**Computed maximum shift of a host atom and outward shift of the neighbours for a set of point defects in crystals that contain silicon**

Using LAMMPS 22 Jul 2025 at the Tersoff level, we calculated the maximum shift of a host atom and outward shift of the neighbours of 12 point defects in crystals that contain silicon. The results are tabulated below.

```
crystal,crystal structure,defect,max. shift of a host atom (Å),mean outward shift of neighbours (Å)
Si5C3,Cm,"C-on-Si antisite (next to 3 C), cell of 32 atoms",0.34,-0.235
SiGe7,P3m1,"Si-on-Ge antisite (site 7 of 7), cell of 32 atoms",0.03,-0.030
SiC,R3m,"C vacancy, −1% biaxial strain in the (111) plane, cell of 53 atoms",0.08,0.082
Si3Ge7,R3m,"Ge-on-Si antisite (site 3 of 3), cell of 30 atoms",0.03,0.032
Si3Ge2,Imm2,"Si-on-Ge antisite (next to 4 Ge), cell of 30 atoms",0.04,-0.033
Si7Ge3,C2,"Ge-on-Si antisite (site 3 of 4), cell of 30 atoms",0.03,0.034
SiO2,Ima2,"O vacancy (site 2 of 3), cell of 35 atoms",0.43,-0.324
SiGe,P2_1/m,"Ge vacancy (next to 3 Ge and 1 Si), +2% biaxial strain in the (001) plane, cell of 63 atoms",0.22,0.178
Si5Ge3,Pm,"Ge vacancy (site 6 of 6), cell of 31 atoms",0.81,0.149
Si13Ge,Cm,"Ge-on-Si antisite (site 3 of 13), cell of 42 atoms",0.04,0.035
Si3C,Fmm2,"C vacancy, cell of 31 atoms",1.17,-0.170
SiGe3,R-3m,"Ge-on-Si antisite, cell of 72 atoms",0.04,0.033
```

The maximum shift of a host atom does not appear to follow the outward shift of the neighbours in any consistent way here. The mean maximum shift of a host atom is 0.15 Å among the 8 crystals that contain germanium and 0.51 Å among the rest.